# Computed values for films with (001) faces: surface energy and density of states near the Fermi level

The table summarizes PBEsol results from GPAW 26.7.0 for the surface energy and density of states near the Fermi level of 14 films with (001) faces.

```json
[
  {"crystal": "Ti(001)", "crystal structure": "fcc", "film": "8.1 Å", "surface energy (J/m²)": 1.8, "DOS within 0.2 eV of the Fermi level (states/eV per atom)": 1.7},
  {"crystal": "TiAl2(001)", "crystal structure": "Cmcm", "film": "3.8 Å", "surface energy (J/m²)": 1.9, "DOS within 0.2 eV of the Fermi level (states/eV per atom)": 1.3},
  {"crystal": "Sr2AuC(001)", "crystal structure": "Cmcm", "film": "10.0 Å", "surface energy (J/m²)": 0.6, "DOS within 0.2 eV of the Fermi level (states/eV per atom)": 1.0},
  {"crystal": "Ti2Mo5(001)", "crystal structure": "C2/m", "film": "13.9 Å", "surface energy (J/m²)": 3.4, "DOS within 0.2 eV of the Fermi level (states/eV per atom)": 1.0},
  {"crystal": "Co3Se4(001)", "crystal structure": "C2/m", "film": "5.3 Å", "surface energy (J/m²)": 1.0, "DOS within 0.2 eV of the Fermi level (states/eV per atom)": 0.9},
  {"crystal": "ZrNbP(001)", "crystal structure": "Pnma", "film": "4.1 Å", "surface energy (J/m²)": 2.3, "DOS within 0.2 eV of the Fermi level (states/eV per atom)": 0.8},
  {"crystal": "MnP(001)", "crystal structure": "Pnma", "film": "5.8 Å", "surface energy (J/m²)": 2.5, "DOS within 0.2 eV of the Fermi level (states/eV per atom)": 0.8},
  {"crystal": "MoB(001)", "crystal structure": "Cmcm", "film": "9.2 Å", "surface energy (J/m²)": 3.9, "DOS within 0.2 eV of the Fermi level (states/eV per atom)": 0.6},
  {"crystal": "CoWP(001)", "crystal structure": "Pnma", "film": "10.0 Å", "surface energy (J/m²)": 2.8, "DOS within 0.2 eV of the Fermi level (states/eV per atom)": 0.6},
  {"crystal": "CaZnAg(001)", "crystal structure": "C2/m", "film": "21.1 Å", "surface energy (J/m²)": 0.7, "DOS within 0.2 eV of the Fermi level (states/eV per atom)": 0.5},
  {"crystal": "CoNiB2(001)", "crystal structure": "P2_1/m", "film": "16.0 Å", "surface energy (J/m²)": 2.6, "DOS within 0.2 eV of the Fermi level (states/eV per atom)": 0.5},
  {"crystal": "AgF(001)", "crystal structure": "rock salt", "film": "12.2 Å", "surface energy (J/m²)": 0.3, "DOS within 0.2 eV of the Fermi level (states/eV per atom)": 0.5},
  {"crystal": "Ga(001)", "crystal structure": "Cmce", "film": "11.2 Å", "surface energy (J/m²)": 0.7, "DOS within 0.2 eV of the Fermi level (states/eV per atom)": 0.3},
  {"crystal": "TiC(001)", "crystal structure": "rock salt", "film": "12.9 Å", "surface energy (J/m²)": 1.9, "DOS within 0.2 eV of the Fermi level (states/eV per atom)": 0.1}
]
```

No obvious connection between the surface energy and the density of states near the Fermi level emerges from these values. Of the crystals in the table, 4 contain titanium. Their mean density of states near the Fermi level is 1.0 states/eV per atom, against 0.7 states/eV per atom for the others. Among these crystals, Ti(001) has the highest density of states near the Fermi level at 1.7 states/eV per atom, while TiC(001) has the lowest at 0.1 states/eV per atom.